Computed density of states near the Fermi level and substitution energy across point defects in crystals that contain yttrium

The table below lists the density of states near the Fermi level and substitution energy of 20 point defects in crystals that contain yttrium, all calculated with PBEsol in Quantum ESPRESSO.

| crystal | crystal structure | defect | DOS within 0.4 eV of the Fermi level (states/eV per atom) | substitution energy (eV) |
|---|---|---|---|---|
| YSc2N3 | P-3m1 | Zr-doped, cell of 24 atoms | 0.1 | -0.52 |
| YAs | rock salt | P-doped, cell of 32 atoms | 0.1 | -0.15 |
| Y2PCl3 | P4/mmm | S-doped, cell of 24 atoms | 0.1 | -2.24 |
| YCuAsP | P4/nmm | Zr-doped, cell of 32 atoms | 0.2 | 0.58 |
| YSb | rock salt | Hf-doped, cell of 32 atoms | 0.2 | 1.53 |
| Y2PN | R-3m | Ba-doped, cell of 28 atoms | 0.2 | 3.32 |
| YAgGe | P-62m | Ga-doped, cell of 27 atoms | 0.2 | 0.70 |
| YSe | I4/mmm | P-doped, −2.4% biaxial strain in the (001) plane, cell of 32 atoms | 0.5 | -0.22 |
| YSi2 | P6/mmm | In-doped, cell of 24 atoms | 0.5 | 0.65 |
| YRu2Si2 | I4/mmm | Sb-doped, cell of 25 atoms | 0.5 | 1.35 |
| YTaW4 | F-43m | Zr-doped, cell of 24 atoms | 0.5 | -0.46 |
| YRu3B2 | P6/mmm | Hf-doped, cell of 36 atoms | 0.6 | 0.11 |
| YIr2 | cubic Laves | Cu-doped, cell of 24 atoms | 0.7 | 0.50 |
| YAlPd | P-62m | Co-doped, cell of 27 atoms | 0.7 | 1.47 |
| YCo2Ge2 | I4/mmm | Pd-doped, cell of 25 atoms | 0.7 | -0.18 |
| YOs2 | P6_3/mmc | Hf-doped, cell of 36 atoms | 0.9 | -0.16 |
| YZn | CsCl type | Li-doped, cell of 32 atoms | 0.9 | 0.74 |
| YCo4B | P6/mmm | La-doped, cell of 36 atoms | 1.1 | 0.52 |
| YNi5 | P6/mmm | Hf-doped, cell of 36 atoms | 1.2 | 0.11 |
| Y2Mg | R32 | Sc-doped, cell of 24 atoms | 1.3 | 0.07 |

If you sort by substitution energy, Ba-doped Y2PN comes out on top with 3.32 eV, while S-doped Y2PCl3 sits at the bottom with -2.24 eV. If you compare substitution energy with density of states near the Fermi level row by row, no consistent trend shows up. We treat the defects as neutral and take the pure elements as the source and sink for added or removed atoms.